### The density of states near the Fermi level and work function of films that contain hafnium, as calculated

Listed below are 10 films that contain hafnium with their density of states near the Fermi level and work function. All values were calculated with LDA in Quantum ESPRESSO. Before these calculations, the structures were relaxed with PBE.

| crystal | crystal structure | film | DOS within 0.2 eV of the Fermi level (states/eV per atom) | work function (eV) |
|---|---|---|---|---|
| HfWC(11-20) | – | 8 Å, Hf at the surface | 0.72 | 3.8 |
| Zr2HfN3(001) | I4/mmm | 6.9 Å | 0.36 | 2.5 |
| Zr2Hf3W5C5(11-20) | – | 8 Å, Zr at the surface | 0.72 | 3.6 |
| HfN(110) | rock salt | 19.3 Å | 0.39 | 3.9 |
| HfCoNiSi2(100) | I-4m2 | 7.5 Å | 0.78 | 4.7 |
| HfNb2Si6(0001) | – | 13 Å, Hf at the surface | 0.58 | 3.8 |
| HfIr3(111) | Cu3Au type | 9.2 Å | 1.09 | 5.2 |
| HfC(001) | rock salt | 4.7 Å | 0.13 | 3.5 |
| Hf3Ta2W5C5(11-20) | – | 8 Å, Ta at the surface | 0.60 | 4.1 |
| Hf2Ta5B7(110) | – | 11 Å, Hf at the surface | 0.47 | 4.0 |

The highest density of states near the Fermi level in the table is found for HfIr3(111) (1.09 states/eV per atom), and the lowest for HfC(001) (0.13 states/eV per atom). The work function and the density of states near the Fermi level broadly rise together: the crystals with a larger work function mostly have a higher density of states near the Fermi level. An exception is seen with Hf2Ta5B7(110) and Zr2Hf3W5C5(11-20): Hf2Ta5B7(110) has the larger work function (4.0 eV against 3.6 eV), yet its density of states near the Fermi level (0.47 states/eV per atom) is lower than that of Zr2Hf3W5C5(11-20) (0.72 states/eV per atom).